A comparison of electronic permittivity, elastic constant C11, static permittivity and maximum zone-centre phonon frequency without LO shift across crystals of two elements

The following table gives calculated values of electronic permittivity, elastic constant C11, static permittivity and maximum zone-centre phonon frequency without LO shift for 8 crystals of two elements. All values were obtained with PBE+D3(BJ) in VASP 6.6.1.

| crystal | structure | electronic relative permittivity | C11 (GPa) | static relative permittivity | max. phonon at Γ, no LO shift (cm⁻¹) |
|---|---|---|---|---|---|
| HfO2 | CdI2 type | 4.031 | 369.54 | 18.1 | 555.76 |
| MgI2 | CdI2 type | 4.362 | 49.62 | 7.5 | 266.52 |
| GaP | zinc blende | 10.361 | 132.15 | 12.5 | 357.10 |
| CsF | CsCl type | 2.602 | 73.36 | 20.6 | 78.36 |
| AsI3 | R-3 | 8.650 | 36.52 | 19.1 | 198.55 |
| CsCl | CsCl type | 2.830 | 35.55 | 8.3 | 90.02 |
| CsBr | CsCl type | 3.038 | 29.59 | 7.8 | 67.24 |
| MgCl2 | CdI2 type | 2.877 | 73.40 | 5.4 | 348.88 |

Of the crystals listed, HfO2 has the highest elastic constant C11, at 369.54 GPa, and CsBr the lowest elastic constant C11, at 29.59 GPa. The elastic constant C11 and the maximum zone-centre phonon frequency without LO shift rise together in most cases, though not in every pair of crystals. CsF departs from this tendency. Its elastic constant C11 is higher than that of AsI3 (73.36 GPa against 36.52 GPa), yet its maximum zone-centre phonon frequency without LO shift is lower (78.36 cm⁻¹ against 198.55 cm⁻¹). With an elastic constant C11 of 73.36 GPa, CsF closely matches MgCl2 (73.40 GPa), but the maximum zone-centre phonon frequency without LO shift of CsF, 78.36 cm⁻¹, is clearly distinct from the 348.88 cm⁻¹ of MgCl2.